Calculations with PET-OMAD-S, carried out in UPET 0.3.1, yielded the formation energy and mean nearest-neighbour distance of the 7 crystals of space group R3m that contain selenium shown in the table.

```
crystal,formation energy (eV/atom),mean nearest-neighbour distance (Å)
BiSe3,0.0626,2.9102
Hg5Te3Se2,-0.1486,2.7204
Hg5Te2Se3,-0.1612,2.6840
Cd5Te2Se3,-0.4740,2.6669
Zn3Cd3SnSe7,-0.5218,2.5311
Zn3BeSeS3,-0.8083,2.2487
Mg3BeSeS3,-1.1933,2.3296
```

Values of formation energy extend from −1.1933 eV/atom, calculated for Mg3BeSeS3, up to 0.0626 eV/atom, calculated for BiSe3. A higher formation energy is in general accompanied by a larger mean nearest-neighbour distance. One departure is seen for Zn3BeSeS3, whose formation energy of −0.8083 eV/atom is higher than the −1.1933 eV/atom of Mg3BeSeS3, while its mean nearest-neighbour distance of 2.2487 Å is smaller than the 2.3296 Å of Mg3BeSeS3.